For 10 crystals that contain aluminium, the volume per atom and density were calculated with PBE in VASP, and the results are collected below. Unlike the other columns, the mean atomic mass is not calculated but taken from the chemical formula.

```
crystal            mean atomic mass (u)  volume per atom (Å³)  density (g/cm³)
Al2In5Sb7 (R3m)                  105.74                34.607              5.1
Al5Ga3Au4 (P-42m)                 94.33                18.921              8.3
ScAl3Ga4S12 (R3)                  39.48                18.634              3.5
AlB4Sb3As2 (Imm2)                 58.53                18.454              5.3
Ti7Al4Ru3 (P4mm)                  53.30                15.682              5.6
LiAlSn2O6 (Pmm2)                  36.73                12.599              4.8
Al2InN3 (Pm)                      35.13                12.272              4.8
YSc2AlIn2N6 (C2)                  43.29                12.143              5.9
Sc2AlN3 (P-3m1)                   26.49                10.513              4.2
ScAl2GaO6 (Cm)                    26.46                10.289              4.3
```

Among these crystals, ScAl2GaO6 has the smallest volume per atom, 10.289 Å³, and Al2In5Sb7 the largest, 34.607 Å³. The mean atomic mass and the volume per atom largely go together: a higher mean atomic mass usually comes with a larger volume per atom.

One exception is Ti7Al4Ru3, which has a higher mean atomic mass than ScAl3Ga4S12 (53.30 u against 39.48 u) but a smaller volume per atom (15.682 Å³ against 18.634 Å³). A mean volume per atom of 11.643 Å³ belongs to the 3 crystals that contain nitrogen, and one of 18.455 Å³ to all the others. Volumes from PBE tend to be slightly larger than measured ones, which makes the densities come out slightly too low.